Calculated values (PET-OMat-S, UPET) of the bulk modulus and lattice parameter b are tabulated for 10 crystals of space group P1 that contain selenium.

| crystal | bulk modulus (GPa) | b (Å) |
|---|---|---|
| Zn4TeSe2S | 53.2 | 7.8335 |
| ZnCuAgSnSe4 | 50.7 | 7.1646 |
| GeSn2TeSe3 | 26.7 | 7.9723 |
| Zn4Te2SeS | 50.6 | 8.3324 |
| Hf2Sn2Te3Se4S | 10.0 | 7.1855 |
| TaVTe5Se3 | 38.0 | 6.4537 |
| Pd5Pt3Se8 | 103.6 | 6.8035 |
| Li4Al2Ga2Te5Se3 | 29.7 | 7.2856 |
| Pd3Pt5Se8 | 105.5 | 6.8125 |
| Zn4TeSeS2 | 56.6 | 8.0718 |

The lattice parameter b does not follow the bulk modulus in any clear way here. Split by whether they contain sulfur, the crystals give mean lattice parameters b of 7.8558 Å (4 crystals) and 7.0820 Å (the rest).